For 10 point defects in crystals that contain oxygen, the following table gives the maximum atomic spin moment, maximum gap near the Fermi level, distance to the site's neighbours and change in volume per atom. All values were calculated with HSE06, using the unnamed code.

\begin{tabular}{lrrrrrr}
\hline
crystal & crystal structure & defect & max. spin moment of an atom (μB) & max. gap near the Fermi level (eV) & mean distance to neighbours (Å) & change in volume (\%) \\
\hline
PbTiO3 & P4mm & Au-doped, cell of 40 atoms & 0.70 & 1.319 & 2.0522 & 1.732 \\
AlWO4 & C2/m & B-doped, cell of 36 atoms & 0.50 & 1.550 & 2.0445 & 2.411 \\
SnO2 & rutile & 3.12\% P & 0.54 & 1.678 & 2.3585 & 3.009 \\
AuPO4 & C2/c & Ge-doped, cell of 36 atoms & 0.61 & 1.987 & 1.7838 & -1.214 \\
Sc6TeO12 & R-3 & Pb-doped, cell of 38 atoms & 0.22 & 2.140 & 2.2969 & 2.458 \\
GeO2 & P4\_2/mnm & Na-doped, cell of 48 atoms & 0.55 & 2.148 & 2.0995 & 2.842 \\
In2Si2O7 & C2/m & B-doped, cell of 44 atoms & 0.65 & 2.435 & 1.4827 & -1.355 \\
SrTiO3 & I4/mcm & Rh-doped, cell of 40 atoms & 2.37 & 2.787 & 2.7342 & -1.082 \\
HfSiO4 & I4\_1/amd & 12.5\% V & 0.96 & 3.551 & 2.1028 & -1.498 \\
SiO2 & I-42d & 12.5\% Bi & 0.17 & 3.979 & 2.0654 & 5.897 \\
\hline
\end{tabular}

The change in volume per atom ranges from -1.498 % for HfSiO4 with 12.5% V to 5.897 % for SiO2 with 12.5% Bi. As a rule, though not always, the crystals whose maximum atomic spin moment is larger are those whose change in volume per atom is smaller. Compare Au-doped PbTiO3 with Ge-doped AuPO4. The maximum atomic spin moment of Au-doped PbTiO3 is 0.70 μB, that of Ge-doped AuPO4 0.61 μB, and yet the change in volume per atom of Au-doped PbTiO3 (1.732 %) is larger than that of Ge-doped AuPO4 (-1.214 %). The comparison of SnO2 with 3.12% P with Pb-doped Sc6TeO12 provides a further case. For SnO2 with 3.12% P the maximum atomic spin moment is 0.54 μB, which is larger than the 0.22 μB found for Pb-doped Sc6TeO12, and yet the change in volume per atom of SnO2 with 3.12% P, at 3.009 %, is larger than that of Pb-doped Sc6TeO12, at 2.458 %.